### Density, formation energy and volume per atom for a set of crystals of space group P-3m1

Calculations with MACE at the MACE-MPA-0 level furnish the density, formation energy and volume per atom of the 10 crystals of space group P-3m1 collected in the following table. The column giving the mean atomic mass is derived from the formula, not from the calculations.

| crystal | density (g/cm³) | formation energy (eV/atom) | mean atomic mass (u) | volume per atom (Å³) |
|---|---|---|---|---|
| Fe3Ni2Pd4Si3 | 8.5 | -0.248 | 66.2 | 13.0 |
| TiAl3Co2 | 5.0 | -0.209 | 41.1 | 13.7 |
| Al3NiRu2 | 7.2 | -0.692 | 57.0 | 13.1 |
| Al6Co2CuIr3 | 9.8 | -0.718 | 76.7 | 13.0 |
| ZrTiN2 | 6.2 | -1.431 | 41.8 | 11.2 |
| SrCd2Si2 | 4.6 | -0.028 | 73.7 | 26.4 |
| Hf2NbO6 | 9.3 | -3.268 | 60.7 | 10.8 |
| Sn3Te2S | 5.9 | -0.331 | 107.2 | 30.0 |
| EuZn2P2 | 5.8 | -0.748 | 68.9 | 19.8 |
| NiCu | 8.9 | 0.025 | 61.1 | 11.4 |

The density ranges from 4.6 g/cm³ for SrCd2Si2 to 9.8 g/cm³ for Al6Co2CuIr3. There is a general tendency for the volume per atom to be smaller in those crystals whose density is higher.

Compare Al6Co2CuIr3 with ZrTiN2: the density is higher for Al6Co2CuIr3 (9.8 g/cm³, against 6.2 g/cm³), whereas the volume per atom is larger (13.0 Å³, against 11.2 Å³). With a mean atomic mass of 76.7 u, against 41.8 u for ZrTiN2, Al6Co2CuIr3 is the denser crystal, and this difference in mass accounts for the result despite the larger volume per atom of Al6Co2CuIr3.